# Computed volume per atom and formation energy: crystals that contain copper

This page collects calculated volume per atom and formation energy for 10 crystals that contain copper. The calculations were carried out in UPET at the PET-MAD-S 1.6 level.

| crystal | structure | volume per atom (Å³) | formation energy (eV/atom) |
|---|---|---|---|
| CdCu2SnSe4 | I-42m | 24.59 | −0.455 |
| Y2TlCuS4 | Cmcm | 23.04 | −1.731 |
| GaCuTe2 | I4_1/amd | 22.73 | −0.093 |
| CuSbS2 | Pnma | 20.93 | −0.342 |
| Cu3SbS4 | P1 | 18.95 | −0.255 |
| ZnCu2GeS4 | P1 | 18.57 | −0.587 |
| Mg2Cu | Fddd | 17.74 | −0.097 |
| CuAu3 | Pmm2 | 16.41 | 0.033 |
| TiCuRu2 | P4/mmm | 13.70 | −0.180 |
| Be2CuH6 | C222 | 8.08 | 0.199 |

Among the listed crystals, the formation energy is highest for Be2CuH6, at 0.199 eV/atom, and lowest for Y2TlCuS4, at −1.731 eV/atom. Crystals with a larger volume per atom tend to have a lower formation energy. This does not hold for every pair. GaCuTe2 has a larger volume per atom than ZnCu2GeS4 (22.73 Å³ against 18.57 Å³), but a higher formation energy (−0.093 eV/atom against −0.587 eV/atom). For Y2TlCuS4 and GaCuTe2, almost equal values of volume per atom are found, 23.04 Å³ and 22.73 Å³, while the formation energy differs clearly: −1.731 eV/atom against −0.093 eV/atom. Among the listed crystals, 4 contain sulfur. Their mean formation energy is −0.729 eV/atom, against −0.099 eV/atom for the others.